For 17 crystals of space group Cmcm, the volume per atom, density and effective electron mass were calculated with PBE using VASP 6.6.1, and the results are given in the table.

```
crystal    volume per atom (Å³)  density (g/cm³)  electron mass (mₑ)
K2AgBi                   37.085            4.422               0.161
TaNbO5                   19.166            4.380               0.408
CsCuCl2                  28.517            3.892               0.360
RbNaSe                   35.431            2.928               0.234
SrPbO3                   15.067            7.556               0.227
MgCr2O4                   9.536            4.783               2.067
Hf3N2O3                  14.072            9.020               0.929
BaSrHf2O6                14.342            7.849               0.552
WO3                      14.378            6.694               0.370
RbAu2Br3                 34.428            5.781               0.462
MgGe2O5                  11.042            4.691               0.286
LiMgF3                   10.205            2.872               0.608
K2CuSb                   33.486            3.267               0.422
SrHfO3                   13.901            7.504               0.582
K2LiSb                   36.282            2.367               0.156
TiFe2O5                  11.678            4.258               2.075
MgHfO3                   11.916            6.990               0.385
```

In most cases, the effective electron mass is smaller where the volume per atom is larger. The tendency does not hold for RbAu2Br3 and MgGe2O5. With a volume per atom of 34.428 Å³, RbAu2Br3 exceeds MgGe2O5 (11.042 Å³), but its effective electron mass, 0.462 mₑ, is larger than that of MgGe2O5, 0.286 mₑ. In the comparison of BaSrHf2O6 with MgHfO3, a similar deviation is observed. The larger volume per atom is found for BaSrHf2O6, with 14.342 Å³ against 11.916 Å³, while the effective electron mass of BaSrHf2O6, 0.552 mₑ, is larger than the 0.385 mₑ calculated for MgHfO3. The effective electron mass is largest for TiFe2O5 (2.075 mₑ) and smallest for K2LiSb (0.156 mₑ). As is common for PBE, the calculated volumes are expected to be slightly too large and the densities slightly too small.